The ionisation energy and layer spacing shown for these 6 sheets that contain molybdenum are calculated values, obtained with vdW-DF-cx in SIESTA 5.4.2.

| crystal | form | ionisation energy (eV) | layer spacing (Å) |
|---|---|---|---|
| ZrMo2O8 | 2 layers | 8.68 | 5.77 |
| WMoS4 | 2 layers | 5.34 | 6.11 |
| MoTeSe | 2 layers | 4.23 | 6.53 |
| MoS2 | turned 180°, S over S | 5.73 | 6.74 |
| MoTe2 | 3 layers | 4.86 | 7.03 |
| MoO3 | 2 layers | 8.36 | 7.08 |

Across the table, layer spacings run from 5.77 Å for ZrMo2O8 to 7.08 Å for MoO3. No clear link between ionisation energy and layer spacing emerges from these rows.